Table of shear modulus and volume per atom for crystals of the Cu3Au type

Listed are 9 crystals of the Cu3Au type with their shear modulus and volume per atom, as calculated by optB86b-vdW in VASP 6.6.1.

| crystal | shear modulus (GPa) | volume per atom (Å³) |
|---|---|---|
| ThSn3 | 32.7 | 26.4 |
| ScIn3 | 24.2 | 22.7 |
| ScAl3 | 69.9 | 17.1 |
| ScGa3 | 39.3 | 17.0 |
| ScSi3 | 43.2 | 15.6 |
| ScIr3 | 123.5 | 15.1 |
| FePt3 | 83.0 | 14.7 |
| Ni3Pt | 94.2 | 11.9 |
| FeNi3 | 100.4 | 10.8 |

Of the crystals listed, ScIr3 has the highest shear modulus, at 123.5 GPa, and ScIn3 the lowest, at 24.2 GPa. A higher shear modulus mostly goes with a smaller volume per atom. The tendency does not hold for ScIr3 compared with Ni3Pt. With shear modulus values of 123.5 GPa and 94.2 GPa, their volumes per atom are 15.1 Å³ and 11.9 Å³, so the volume per atom of ScIr3 is larger.